# Results for crystals that contain strontium: maximum zone-centre phonon frequency without LO shift, band gap and minimum optical phonon frequency

The following 7 crystals that contain strontium are shown with maximum zone-centre phonon frequency without LO shift, band gap and minimum optical phonon frequency. The calculations used PBE and were run in VASP 6.6.1.

| crystal | structure | max. phonon at Γ, no LO shift (cm⁻¹) | band gap (eV) | min. optical phonon at Γ (cm⁻¹) |
|---|---|---|---|---|
| Sr3CaSe4 | Cmmm | 192.83 | 2.18 | 68.3 |
| NaSrP | P-62m | 236.05 | 1.23 | 86.1 |
| SrBrF | P4/nmm | 277.06 | 4.99 | 84.3 |
| Sr4N2O | I4/mmm | 420.66 | 0.00 | -160.8 |
| Sr2Li2Mg2O5 | P-3m1 | 614.26 | 3.24 | 90.5 |
| SrAl2SnO6 | R32 | 763.09 | 0.66 | -213.8 |
| SrGaGeH | P3m1 | 1089.17 | 0.36 | 108.9 |

SrGaGeH has the highest minimum optical phonon frequency in the table, 108.9 cm⁻¹. SrAl2SnO6 has the lowest minimum optical phonon frequency, -213.8 cm⁻¹. No clear link between minimum optical phonon frequency and maximum zone-centre phonon frequency without LO shift appears in these data. The 3 crystals that contain oxygen have a mean minimum optical phonon frequency of -94.7 cm⁻¹. The rest average 86.9 cm⁻¹. The band gaps here are from PBE. They are usually smaller than measured gaps. A negative entry in this table is an imaginary frequency. Such a frequency shows that this form of the structure is not stable.